Computed mean nearest-neighbour distance and density for crystals of two elements

For this table we took 9 crystals of two elements and ran PBE+SOC calculations in SIESTA to get their mean nearest-neighbour distance and density. Unlike the other columns, the mean atomic mass needed no calculation, since the formula fixed it.

\begin{tabular}{lrrr}
\hline
crystal & mean atomic mass (u) & mean nearest-neighbour distance (Å) & density (g/cm³) \\
\hline
CdO (wurtzite) & 64.2 & 2.2221 & 6.29 \\
Sn7C (Amm2) & 105.4 & 2.5807 & 5.53 \\
GaP (WC type) & 50.3 & 2.6308 & 4.61 \\
SiSn3 (P-4m2) & 96.1 & 2.7282 & 4.90 \\
CsF (P6\_3/mmc) & 76.0 & 2.9054 & 3.78 \\
Mg2Pb (antifluorite) & 85.3 & 3.0048 & 5.08 \\
NaBr (rock salt) & 51.4 & 3.0159 & 3.11 \\
BaS (rock salt) & 84.7 & 3.2241 & 4.20 \\
SrLi (CsCl type) & 47.3 & 3.6302 & 2.13 \\
\hline
\end{tabular}

We saw density run against mean nearest-neighbour distance in the main, so that a larger mean nearest-neighbour distance usually went with a lower density. Mg2Pb and GaP were among the cases that broke the trend. With 3.0048 Å, Mg2Pb had a mean nearest-neighbour distance that was larger than the 2.6308 Å of GaP, and still its density of 5.08 g/cm³ was higher than the 4.61 g/cm³ of GaP. The mean nearest-neighbour distance alone did not settle the density. Mg2Pb at 3.0048 Å and NaBr at 3.0159 Å were close in mean nearest-neighbour distance, yet their densities were 5.08 g/cm³ and 3.11 g/cm³.